The table below lists the volume per atom and minimum direct gap of 9 crystals that contain oxygen, all calculated with PBE+U in Quantum ESPRESSO 7.5.

| crystal | structure | volume per atom (Å³) | minimum direct gap (eV) |
|---|---|---|---|
| Mg3ZnO4 | Pm-3m | 9.77 | 3.22 |
| SrTi2PbO6 | I4mm | 12.68 | 2.37 |
| SrTi2PbO6 | Fm-3m | 12.38 | 2.28 |
| Ti2GePbO6 | I4mm | 14.00 | 2.84 |
| ZrGeO4 | P-4m2 | 11.03 | 1.02 |
| ZrHfO4 | P-4m2 | 11.44 | 4.37 |
| ZnO | zinc blende | 12.42 | 1.01 |
| MgTi2PbO6 | I4mm | 13.80 | 3.11 |
| HfSiO4 | F-43m | 23.51 | 4.71 |

No clear tendency links the minimum direct gaps to the volumes per atom of these crystals.